**Table of work function and density of states near the Fermi level for films that contain ruthenium**

We now look at 12 films that contain ruthenium. Their work function and density of states near the Fermi level, as given below, come from LDA calculations carried out in GPAW. The crystal structures were not relaxed with the same method. That step had already been done with PBE.

\begin{tabular}{lrrrr}
\hline
crystal & crystal structure & film & work function (eV) & DOS within 0.2 eV of the Fermi level (states/eV per atom) \\
\hline
FeRu(110) & – & 8 Å, Ru at the surface & 5.545 & 1.4 \\
Co3Ag2Ru(11-20) & – & 8 Å, Ru at the surface & 4.600 & 1.4 \\
Cu2Ru3(001) & – & 10 Å, Cu at the surface & 4.725 & 1.4 \\
Ru3Mo2(001) & – & 10 Å, Mo at the surface & 4.993 & 1.2 \\
TiRuSi(001) & – & 7 Å, Si at the surface & 3.938 & 1.1 \\
RuMo(11-20) & WC type & 8.3 Å & 4.471 & 1.0 \\
Al2CoRu(110) & Heusler & 8.3 Å & 5.007 & 0.9 \\
Ti2AlRu2Si(001) & – & 7 Å, Al at the surface & 3.932 & 0.8 \\
Ti2Ru2SiC(001) & – & 7 Å, C at the surface & 3.482 & 0.7 \\
Ti2PtRu2Si(001) & – & 7 Å, Pt at the surface & 4.625 & 0.7 \\
Al2NiRu(110) & P4/mmm & 8.5 Å & 5.061 & 0.5 \\
Al2CuRu(110) & Cmme & 8.7 Å & 4.884 & 0.5 \\
\hline
\end{tabular}

Averaged over the 4 crystals that contain aluminium, the density of states near the Fermi level is 0.7 states/eV per atom, compared with 1.1 states/eV per atom for the remaining crystals. The work function does not follow the density of states near the Fermi level in any clear way across this table.